Computed effective electron mass and minimum direct gap for crystals of four elements

We calculated the effective electron mass and minimum direct gap of 9 crystals of four elements with HSE06, using VASP, and list them in the following table.

| crystal | structure | electron mass (mₑ) | minimum direct gap (eV) |
|---|---|---|---|
| ZnSnAsP | I2_12_12_1 | 0.07 | 1.18 |
| AlCd2AuTe4 | I-42m | 0.09 | 1.27 |
| Mg2ZnCdTe4 | Cm | 0.16 | 2.29 |
| ZnAl4As4Se | R3m | 0.33 | 2.46 |
| Mg2ZnCdO4 | P3m1 | 0.34 | 2.27 |
| CuCSN | R3m | 0.51 | 3.67 |
| HfGeN2O | Cc | 0.58 | 4.84 |
| Li8SiSnO8 | Amm2 | 0.65 | 5.30 |
| Y2ScAlO6 | C2/m | 0.86 | 5.89 |

The minimum direct gap is usually larger where the effective electron mass is larger. Compared with Mg2ZnCdTe4, Mg2ZnCdO4 has a larger effective electron mass (0.34 mₑ versus 0.16 mₑ) and yet a smaller minimum direct gap (2.27 eV versus 2.29 eV). Averaged over the 4 crystals that contain oxygen, the effective electron mass is 0.61 mₑ, against 0.23 mₑ for the rest.